So what's in the table: 15 crystals that contain gallium, with volume per atom and maximum zone-centre phonon frequency without LO shift for each, worked out using CHGNet 0.3.0 in the chgnet package.

| crystal | structure | volume per atom (Å³) | max. phonon at Γ, no LO shift (cm⁻¹) |
|---|---|---|---|
| Ga2Au | antifluorite | 19.957 | 98.18 |
| Ga4Sb3P | P-43m | 27.027 | 210.57 |
| GaAlAs2 | R3m | 23.635 | 226.67 |
| VGa | Cmcm | 14.280 | 231.15 |
| GaInP2 | R3m | 23.113 | 261.39 |
| GaInCdO4 | R3m | 13.353 | 534.64 |
| GaInCuO4 | R3m | 11.995 | 538.20 |
| MgGaInO4 | R3m | 12.137 | 564.65 |
| ScZnGaO4 | R3m | 11.678 | 596.18 |
| CsGaTc2O6 | P4/mmm | 13.601 | 608.14 |
| ScAl2GaO6 | R3 | 9.818 | 656.80 |
| La2GaFeO6 | R-3 | 12.335 | 691.32 |
| GaAl3N4 | P-4m2 | 10.886 | 728.96 |
| GaCuW2O8 | P2 | 11.289 | 756.44 |
| Sr2VGaO6 | Fm-3m | 11.840 | 838.98 |

Sr2VGaO6 has the highest maximum zone-centre phonon frequency without LO shift here, 838.98 cm⁻¹. At the other end is Ga2Au, with 98.18 cm⁻¹. Crystals with a higher maximum zone-centre phonon frequency without LO shift mostly have a smaller volume per atom. It doesn't hold for Sr2VGaO6 compared with ScAl2GaO6. Its maximum zone-centre phonon frequency without LO shift is higher (838.98 cm⁻¹ against 656.80 cm⁻¹), yet its volume per atom, at 11.840 Å³, is larger than that of ScAl2GaO6, at 9.818 Å³.